Listed: 13 films that contain tantalum, with their work function, density of states near the Fermi level, surface energy and mean nearest-neighbour distance from PBEsol calculations in the unnamed code.

| crystal | crystal structure | film | work function (eV) | DOS within 0.2 eV of the Fermi level (states/eV per atom) | surface energy (J/m²) | mean nearest-neighbour distance (Å) |
|---|---|---|---|---|---|---|
| TaCo3(111) | Cu3Au type | 4.1 Å | 4.86 | 1.9 | 3.0 | 2.419 |
| Ta5CoMo4(110) | P4/mmm | 6.8 Å | 4.77 | 1.1 | 3.0 | 2.662 |
| Mg2TaPt3(110) | P4/mmm | 8.1 Å | 4.49 | 0.6 | 2.0 | 2.702 |
| TaNbAl6(010) | C2/m | 9.6 Å | 4.43 | 0.4 | 2.2 | 2.688 |
| TaSi2(001) | I4/mmm | 8.2 Å | 4.15 | 0.4 | 2.2 | 2.542 |
| Ta6V7(10-11) | R-3m | 8.5 Å | 4.11 | 1.3 | 2.9 | 2.556 |
| TaW(100) | Cmmm | 8.0 Å | 4.10 | 1.0 | 3.7 | 2.668 |
| TaWMo(100) | Fmm2 | 4.8 Å | 4.09 | 1.4 | 3.8 | 2.526 |
| TaMo2(100) | Fmmm | 6.3 Å | 4.00 | 1.3 | 3.7 | 2.583 |
| Ta3WMo2(101) | P4/mmm | 6.1 Å | 3.94 | 0.9 | 3.5 | 2.633 |
| TaMo3N4(010) | C2/m | 5.7 Å | 3.91 | 0.5 | 2.6 | 2.037 |
| Ta8Au(001) | I4/mmm | 5.1 Å | 3.83 | 1.3 | 3.0 | 2.705 |
| TiTa2Nb2N5(100) | C2/m | 13.9 Å | 3.35 | 0.4 | 1.9 | 2.092 |

The mean nearest-neighbour distance is largest for Ta8Au(001) (2.705 Å) and smallest for TaMo3N4(010) (2.037 Å). There is no clear relation between the work function and the mean nearest-neighbour distance of these crystals. The work function of Ta3WMo2(101), 3.94 eV, is close to that of TaMo3N4(010), 3.91 eV. Their mean nearest-neighbour distances, 2.633 Å and 2.037 Å, are not.